Calculations with PET-MAD-S 1.6 in UPET were carried out for 11 crystals of two elements. The table gives the resulting mean nearest-neighbour distance and density. The mean atomic mass requires no calculation of the crystal, as it is fixed by the chemical formula.

```
crystal,structure,mean atomic mass (u),mean nearest-neighbour distance (Å),density (g/cm³)
TlBr,rock salt,142.14,3.34,6.344
CsH,CsCl type,66.96,3.31,3.992
In2Ag,I4/mmm,112.50,3.03,8.464
TaAl,R-3m,103.97,2.87,10.156
TaW,CsCl type,182.39,2.80,17.971
GeSn,P2/c,95.67,2.75,6.814
RhMo3,Pm-3n,97.69,2.55,10.670
Pd2Ge,P-62m,95.16,2.53,10.498
Si7Ge9,Cm,53.14,2.40,4.089
Si5Ge,Amm2,35.51,2.36,2.865
MoC,WC type,53.98,2.19,8.626
```

A larger mean nearest-neighbour distance mostly goes together with a higher mean atomic mass in this table. The tendency does not hold for CsH and TaW: with 3.31 Å the mean nearest-neighbour distance of CsH is larger than the 2.80 Å of TaW, while the mean atomic mass of CsH, 66.96 u, is lower than that of TaW, 182.39 u. The largest mean nearest-neighbour distance in the table belongs to TlBr (3.34 Å), the smallest to MoC (2.19 Å).